This page collects the calculated band gap and effective hole mass of 13 crystals that contain selenium, obtained with r2SCAN+rVV10 in VASP. The geometries used here were relaxed with r2SCAN+D3(BJ) beforehand.

```
crystal        structure  band gap (eV)  hole mass (mₑ)
Al2Ga4Se3S3           Cm            1.7            0.47
Ga4Se3S               Cm            1.5            0.35
Al6Te2Se3S            Cm            1.4            0.51
W4TeSe4S3             Cm            1.0            0.85
MoSeS               C2/m            1.0            0.83
Sc6Te7Se2           C2/m            0.9            0.31
Mo2SeS3           P2_1/m            0.9            0.79
Hf2SnSe4S2            Cm            0.7            0.45
ZrHf3Se8            C2/m            0.7            0.54
ZrHf4Se10           C2/m            0.7            0.54
ZrHfSe4             C2/m            0.7            0.32
Bi2Sb2TeSe2S3         Pm            0.5            0.52
InSbTe2Se            R3m            0.3            0.35
```

- There is no clear link between effective hole mass and band gap here.
- Averaged over the 8 crystals that contain sulfur, the effective hole mass is 0.60 mₑ. For the others it is 0.41 mₑ.
- The effective hole mass of Al6Te2Se3S and of Bi2Sb2TeSe2S3 is almost equal, 0.51 mₑ and 0.52 mₑ, yet the band gap differs clearly, 1.4 eV against 0.5 eV.